### Gap between filled and empty levels, distance to the site's neighbours and change in volume per atom for a set of tin-doped crystals that contain silicon

The following values of gap between filled and empty levels, distance to the site's neighbours and change in volume per atom were calculated for 8 tin-doped crystals that contain silicon with r2SCAN+rVV10, using the unnamed plane-wave code.

\begin{tabular}{lrrrrr}
\hline
crystal & crystal structure & defect & gap between filled and empty levels (eV) & mean distance to neighbours (Å) & change in volume (\%) \\
\hline
SiBi4Te7 & P-3m1 & Sn-doped, cell of 48 atoms & 0.0 & 3.1304 & -0.8 \\
ZnCu2SiTe4 & I-42m & Sn-doped, cell of 32 atoms & 0.3 & 2.7659 & 1.9 \\
In4SiGe3O14 & R-3m & Sn-doped, cell of 44 atoms & 2.0 & 2.0380 & 2.1 \\
WSi2 & P6\_222 & Sn-doped, cell of 27 atoms & 0.0 & 2.7043 & 2.6 \\
TiFe4Si3 & P4/mmm & Sn-doped, cell of 32 atoms & 0.2 & 2.4650 & 2.7 \\
SiN2 & Pa-3 & Sn-doped, cell of 48 atoms & 5.3 & 2.0699 & 2.9 \\
ZnSiN2 & Pna2\_1 & Sn-doped, cell of 32 atoms & 3.3 & 2.0113 & 3.5 \\
Si3N4 & P31c & Sn-doped, cell of 28 atoms & 4.3 & 1.9746 & 4.3 \\
\hline
\end{tabular}

Although Sn-doped In4SiGe3O14 and Sn-doped SiN2 differ little in distance to the site's neighbours, with 2.0380 Å and 2.0699 Å, the gap between filled and empty levels is 2.0 eV for Sn-doped In4SiGe3O14 and 5.3 eV for Sn-doped SiN2. Where the distance to the site's neighbours is larger, the gap between filled and empty levels is usually smaller. Sn-doped SiN2 and Sn-doped ZnSiN2 run against this tendency: Sn-doped SiN2 has the larger distance to the site's neighbours (2.0699 Å against 2.0113 Å), yet its gap between filled and empty levels is larger (5.3 eV against 3.3 eV). For the 3 crystals that contain nitrogen, the mean gap between filled and empty levels is 4.3 eV. For the remaining crystals it is 0.5 eV.